**Films that contain hydrogen, calculated band gap, ionisation energy and electron affinity**

The following table contains calculated values of the band gap, ionisation energy and electron affinity for 10 films that contain hydrogen. The calculations were carried out in GPAW with HSE06@PBE. The geometries were taken from an earlier relaxation with PBEsol.

```
crystal         crystal structure                   film  band gap (eV)  ionisation energy (eV)  electron affinity (eV)
CsHF2(100)                 I4/mcm                 15.3 Å            8.4                   9.270                   0.848
CsBiHF5(11-20)                  –  8 Å, H at the surface            5.5                   9.585                   4.066
Cs2PtH6(110)                Fm-3m                 12.5 Å            4.7                   5.909                   1.170
Li2HCl(11-20)                R-3m                  8.3 Å            4.6                   6.017                   1.421
Mg2OsH6(111)                Fm-3m                 11.5 Å            4.6                   5.960                   1.399
Na4H3F(110)                P4/mmm                  4.7 Å            4.1                   4.979                   0.882
LaAlH6(11-20)                R-3m                 16.1 Å            3.2                   5.891                   2.687
Cs2HF(11-20)                 R-3m                  6.5 Å            3.1                   3.860                   0.722
RbH(110)                rock salt                 10.5 Å            3.1                   3.856                   0.770
BaTlSiH(11-20)               P3m1                 11.3 Å            0.8                   3.958                   3.155
```

Crystals with a higher ionisation energy mostly have a larger band gap as well. Li2HCl(11-20) and Cs2PtH6(110) run against this tendency. Although Li2HCl(11-20) has the higher ionisation energy (6.017 eV, compared with 5.909 eV for Cs2PtH6(110)), its band gap of 4.6 eV is smaller than the 4.7 eV of Cs2PtH6(110). Averaged over the 4 crystals that contain caesium, the band gap is 5.4 eV, and averaged over the others, 3.4 eV.